### Calculated lattice parameter a, density and formation energy for crystals of space group I4/mmm that contain tungsten

The table summarizes the lattice parameter a, density and formation energy computed for 8 crystals of space group I4/mmm that contain tungsten, using the PBE method as implemented in SIESTA.

```
crystal,a (Å),density (g/cm³),formation energy (eV/atom)
CuRuW2,3.840,15.160,0.26
Al3W2,3.361,9.498,0.07
WSi2,3.232,9.676,-0.34
TaW6,3.203,18.488,-0.06
W2Mo,3.180,15.938,-0.01
NbW4C5,3.115,13.777,0.04
Ni2W,3.093,13.321,-0.02
Ru3W2,2.738,14.966,0.15
```

The formation energy and the lattice parameter a of the listed crystals do not appear to be correlated in any clear way. The upper end of the lattice parameter a range is occupied by CuRuW2 (3.840 Å) and the lower end by Ru3W2 (2.738 Å).